**Calculated bulk modulus, formation energy and shear modulus for crystals of space group P4/mmm that contain phosphorus**

The table lists 7 crystals of space group P4/mmm that contain phosphorus with their bulk modulus, formation energy and shear modulus, calculated with PET-OMAD-S in UPET 0.3.1.

```
crystal    bulk modulus (GPa)  formation energy (eV/atom)  shear modulus (GPa)
Cu6AsP                    137                       0.020                37.62
Al2AsP                     93                      -0.280                35.08
TaAsP                     160                      -0.450                98.26
KSn2PCl6                   25                      -0.581                 7.06
YPbPS                      73                      -1.075                36.52
Cs2AuPCl6                  30                      -1.089                14.07
Ca6SbPCl6                  39                      -1.978                25.19
```

The shear modulus ranges from 7.06 GPa for KSn2PCl6 to 98.26 GPa for TaAsP. The shear modulus and the bulk modulus tend to rise together: a higher shear modulus usually means a higher bulk modulus. The tendency does not hold for YPbPS and Al2AsP. Although YPbPS has the higher shear modulus, 36.52 GPa compared with 35.08 GPa, its bulk modulus of 73 GPa is lower than the 93 GPa of Al2AsP. A mean shear modulus of 15.44 GPa holds for the 3 crystals that contain chlorine, against 51.87 GPa for the rest.

These results say nothing about whether each crystal can be made. Several exist only as calculated structures.